## The band gap, density of states near the Fermi level and mean nearest-neighbour distance of some crystals that contain aluminium

The table lists the band gap, density of states near the Fermi level and mean nearest-neighbour distance of 20 crystals that contain aluminium. All values were calculated with rSCAN in GPAW.

```
crystal                band gap (eV)  DOS within 0.2 eV of the Fermi level (states/eV per atom)  mean nearest-neighbour distance (Å)
NbAlRu2 (Heusler)                0.0                                                        0.0                                 2.66
AlB2 (P6/mmm)                    0.0                                                        0.1                                 1.94
LiAl (Fd-3m)                     0.0                                                        0.1                                 2.75
Al2Cu (P-3m1)                    0.0                                                        0.2                                 2.55
ZrAl3 (I4/mmm)                   0.0                                                        0.2                                 2.83
Al2Cu (antifluorite)             0.0                                                        0.3                                 2.48
AlMoN2 (P-3m1)                   0.0                                                        0.3                                 2.05
Al2Au (antifluorite)             0.0                                                        0.3                                 2.61
Li2AlAg (F-43m)                  0.0                                                        0.3                                 2.72
Li2AlPt (F-43m)                  0.0                                                        0.3                                 2.61
Al2Pd (antifluorite)             0.0                                                        0.4                                 2.56
Al2Pt (antifluorite)             0.0                                                        0.4                                 2.56
ZnAlPt (half-Heusler)            0.0                                                        0.4                                 2.55
ZnAlPd (half-Heusler)            0.0                                                        0.4                                 2.55
Al2Ni (P-3m1)                    0.0                                                        0.4                                 2.46
AlNi (CsCl type)                 0.0                                                        0.4                                 2.48
AlSn (P3m1)                      0.0                                                        0.5                                 2.90
TiAlWMo (P4mm)                   0.0                                                        0.5                                 2.72
AlAuN2 (R3m)                     0.0                                                        0.6                                 1.95
Sc6Al2O (Fm-3m)                  0.0                                                        1.0                                 2.39
```

There is no clear trend between mean nearest-neighbour distance and density of states near the Fermi level in this set of crystals. AlSn has the largest mean nearest-neighbour distance in the table, at 2.90 Å. AlB2 has the smallest mean nearest-neighbour distance, at 1.94 Å.